**A data brief on crystals of space group P-43m: density, band gap and mean nearest-neighbour distance**

We calculated the density, band gap and mean nearest-neighbour distance of 15 crystals of space group P-43m with HSE06, using the unnamed plane-wave code. The results are summarized in the table.

| crystal | density (g/cm³) | band gap (eV) | mean nearest-neighbour distance (Å) |
|---|---|---|---|
| In7Au4Pd | 10.211 | 0.0 | 2.8189 |
| HgPb3Se4 | 6.316 | 0.2 | 2.8062 |
| In7CuAu4 | 10.024 | 0.0 | 2.7979 |
| Hg3PbSe4 | 7.301 | 0.8 | 2.7246 |
| InAu4Pd7 | 11.657 | 0.0 | 2.6679 |
| K7LiO4 | 2.348 | 3.1 | 2.6660 |
| Hf4PdPt3Ge4 | 12.254 | 1.2 | 2.6475 |
| VAg3Te4 | 5.360 | 1.4 | 2.6376 |
| Mg3CdSe4 | 3.854 | 3.0 | 2.5889 |
| Ti4PdPt3Ge4 | 9.382 | 1.4 | 2.5591 |
| Sn7C | 5.947 | 0.0 | 2.4984 |
| KLi7O4 | 2.126 | 5.6 | 2.0641 |
| AlIn3N4 | 6.330 | 1.5 | 2.0062 |
| Cu4SeO | 5.417 | 2.4 | 1.9223 |
| BeCu3O4 | 5.538 | 0.0 | 1.7428 |

Taking only the 4 crystals that contain oxygen, the band gap averages 2.8 eV. The remaining crystals average 0.9 eV. Crystals with a larger band gap tend to have a lower density. The trend does not hold for Hf4PdPt3Ge4 and Sn7C. Although Hf4PdPt3Ge4 has a larger band gap (1.2 eV versus 0.0 eV), its density is higher, at 12.254 g/cm³ compared with 5.947 g/cm³.